Computed electron affinity, band gap and ionisation energy for films with (11-20) faces

This brief records the electron affinity, band gap and ionisation energy calculated for 19 films with (11-20) faces. All values came from LDA calculations run in GPAW 26.7.0. All structures were taken from prior relaxations with r2SCAN.

```
crystal	crystal structure	film	electron affinity (eV)	band gap (eV)	ionisation energy (eV)
CaRu2O6(11-20)	P-31m	10.4 Å	5.4	0.24	5.626
AlIn2Sb3(11-20)	P3m1	6.8 Å	4.6	0.27	4.834
Al2AsP(11-20)	R3m	5.9 Å	5.3	0.35	5.609
PbTe(11-20)	NiAs type	13.5 Å	4.0	0.51	4.506
YH2Cl(11-20)	P6/mmm	15.2 Å	4.0	0.64	4.682
Si3Ge4C(11-20)	P3m1	3.7 Å	4.3	0.72	4.979
GaInP2(11-20)	R3m	10.0 Å	4.4	0.99	5.433
CdPbTeS(11-20)	R3m	8.4 Å	4.0	1.09	5.123
Si4GeSn(11-20)	P3m1	8.1 Å, H-capped	3.7	1.11	4.771
Si2Ge(11-20)	P3m1	7.8 Å, H-capped	3.4	1.23	4.621
Ga3AlAs4(11-20)	P3m1	4.0 Å	3.8	1.82	5.623
GaAlAs2(11-20)	P3m1	4.0 Å	3.8	1.88	5.653
AlP(11-20)	wurtzite	9.7 Å	3.9	1.88	5.830
ScGaN2(11-20)	P3m1	6.7 Å	2.8	1.95	4.735
MgZnTe2(11-20)	R3m	8.8 Å	3.7	1.99	5.724
Zn2TeSe(11-20)	P3m1	6.3 Å	3.8	2.05	5.874
GaAlN2(11-20)	P3m1	7.9 Å	3.8	2.14	5.965
Zn2BeS3(11-20)	P3m1	5.5 Å	4.1	2.35	6.415
MgBeSe2(11-20)	P3m1	11.6 Å	3.2	2.78	5.954
```

The ionisation energy was highest for Zn2BeS3(11-20), with 6.415 eV, and lowest for PbTe(11-20), with 4.506 eV. The ionisation energy mostly rose with the band gap across the table. Si2Ge(11-20) (band gap 1.23 eV, ionisation energy 4.621 eV) and CaRu2O6(11-20) (band gap 0.24 eV, ionisation energy 5.626 eV) did not fit: the crystal with the larger band gap had the lower ionisation energy. The 3 crystals that contain zinc had a mean ionisation energy of 6.004 eV. The others had a mean of 5.247 eV.